The table lists volume per atom and density for 10 crystals that contain titanium, all computed with vdW-DF3-opt1 in Quantum ESPRESSO 7.5.

| crystal | structure | volume per atom (Å³) | density (g/cm³) |
|---|---|---|---|
| SrTiO3 | R-3c | 11.84 | 5.15 |
| BaTiO3 | P4mm | 12.76 | 6.07 |
| TiMnIrGe | F-43m | 13.20 | 11.57 |
| TiSi2 | Fddd | 14.02 | 4.11 |
| TiAl2Ru | F-43m | 14.22 | 5.92 |
| TiTa | WC type | 17.46 | 10.88 |
| TiTa | P-3m1 | 17.47 | 10.88 |
| TiTa | P-6m2 | 17.47 | 10.87 |
| Ti3In | P4/mmm | 17.66 | 6.07 |
| ZrTiS6 | Pm | 19.29 | 3.57 |

The largest volume per atom belongs to ZrTiS6 (19.29 Å³) and the smallest to SrTiO3 (11.84 Å³). The volume per atom says little about the density here. Dividing the mean atomic mass by the volume per atom gives the density. In u and Å³, multiplying by 1.6605 yields g/cm³. Similar volume per atom does not mean similar density: TiTa (P-3m1) and Ti3In have 17.47 Å³ and 17.66 Å³, but 10.88 g/cm³ and 6.07 g/cm³. Split the table: the 3 crystals that contain tantalum average 17.47 Å³ in volume per atom, the others 14.71 Å³.